# Computed values of outward shift of the neighbours and maximum shift of a host atom for point defects in crystals that contain gallium

Values of outward shift of the neighbours and maximum shift of a host atom are given for 11 point defects in crystals that contain gallium. All were obtained from LDA calculations performed with the unnamed code.

```
crystal          crystal structure                                                       defect  mean outward shift of neighbours (Å)  max. shift of a host atom (Å)
AlGaO3                         R3c                          Al-on-Ga antisite, cell of 40 atoms                                 -0.05                          0.065
Sc3Al3GaIn4BN12                 P3                   In vacancy (site 3 of 4), cell of 23 atoms                                  0.01                          0.126
Al2GaInN4                      I-4                          In-on-Ga antisite, cell of 40 atoms                                  0.16                          0.159
GaAlAs2                      P-4m2                          As-on-Ga antisite, cell of 64 atoms                                  0.14                          0.138
AlGa2InO6                       R3                                 In vacancy, cell of 39 atoms                                  0.10                          0.192
Al3Ga3Sb5As                     Cm  As-on-Ga antisite (next to 1 As and 3 Sb), cell of 24 atoms                                  0.12                          0.146
ScGa2N3                       P3m1                   Ga vacancy (site 2 of 4), cell of 47 atoms                                  0.23                          0.244
GaCuGe2O6                       R3                                 Cu vacancy, cell of 39 atoms                                  0.02                          0.177
Ga3InCu4O8                    C2/m            Cu-on-Ga antisite (site 1 of 2), cell of 32 atoms                                  0.04                          0.065
AlGaInAs3                       Cm         As vacancy (next to 2 Al and 2 In), cell of 35 atoms                                 -0.25                          0.545
Ga2AsP                         R3m                    P vacancy (site 1 of 2), cell of 31 atoms                                 -0.13                          0.554
```

For the 4 crystals that contain arsenic, the maximum shift of a host atom averages 0.346 Å. The remaining crystals average 0.147 Å. Among the crystals listed, the outward shift of the neighbours gives no clear indication of the maximum shift of a host atom.